The density of states near the Fermi level and maximum atomic spin moment of point defects in crystals that contain manganese

This section turns to 8 point defects in crystals that contain manganese, whose density of states near the Fermi level and maximum atomic spin moment were computed with LDA as implemented in SIESTA 5.4.2 and are listed in the table that follows. The calculations start from crystal structures that had already been relaxed with r2SCAN.

\begin{tabular}{lrrrr}
\hline
crystal & crystal structure & defect & DOS within 0.4 eV of the Fermi level (states/eV per atom) & max. spin moment of an atom (μB) \\
\hline
MnFeCo3Ni3 & P4mm & 8.33\% Pd & 1.37 & 2.66 \\
Ti3Mn8Al & P3m1 & Mn vacancy (site 1 of 4), cell of 35 atoms & 1.18 & 1.04 \\
MnFe2Ni9 & Cmmm & 11.1\% Ag & 0.86 & 3.47 \\
MnPt3 & Cu3Au type & Ga-doped, cell of 32 atoms & 0.82 & 3.77 \\
Sc2MnPt9 & P4/mmm & Pt vacancy (site 4 of 4), cell of 23 atoms & 0.70 & 3.74 \\
MnAlGe & P4/nmm & 25\% Si & 0.59 & 2.01 \\
MnAl2FeRh4 & P4/mmm & Ag-doped, cell of 32 atoms & 0.58 & 3.52 \\
MnB2 & P6/mmm & Cu-doped, cell of 24 atoms & 0.36 & 2.41 \\
\hline
\end{tabular}

In this table, the maximum atomic spin moment and the density of states near the Fermi level do not appear to be related in any clear way. Within this set, Ga-doped MnPt3 has the largest maximum atomic spin moment, at 3.77 μB, whereas the Mn vacancy in Ti3Mn8Al has the smallest maximum atomic spin moment, at 1.04 μB. The 3 crystals that contain aluminium have a mean maximum atomic spin moment of 2.19 μB, while the remaining ones have a mean of 3.21 μB.